**Computed electron affinity, minimum direct gap and ionisation energy across films that contain gallium**

In this experiment the electron affinity, minimum direct gap and ionisation energy of 7 films that contain gallium were computed with PBE, and CP2K 2026.2 was used for all runs. The table collects the results. Before these calculations, the crystal structures had been relaxed with PBEsol.

```
crystal              crystal structure                    film  electron affinity (eV)  minimum direct gap (eV)  ionisation energy (eV)
AlGaCu2O4(11-20)                 P-3m1                   5.8 Å                     3.8                     0.92                     4.7
Al3Ga2Sb2As3(11-20)                R3m                   8.3 Å                     4.1                     1.22                     4.9
GaAlAs2(11-20)                     R3m                  12.1 Å                     4.2                     1.29                     5.1
GaN(10-10)                           –  8 Å, Ga at the surface                     4.0                     1.68                     5.7
InGaZnO4(11-20)                    R3m                   5.0 Å                     4.7                     1.22                     5.8
NbGaO4(010)                       Cmmm                  10.0 Å                     5.7                     1.66                     7.3
GaPO4(100)                         I-4                   4.9 Å                     5.1                     3.09                     8.2
```

In most pairs of crystals, the one with the higher ionisation energy also has the larger minimum direct gap. The ionisation energy of InGaZnO4(11-20) is higher than that of GaAlAs2(11-20), 5.8 eV compared with 5.1 eV, and still its minimum direct gap is smaller: 1.22 eV for InGaZnO4(11-20), 1.29 eV for GaAlAs2(11-20). The minimum direct gap spans from 0.92 eV for AlGaCu2O4(11-20) to 3.09 eV for GaPO4(100).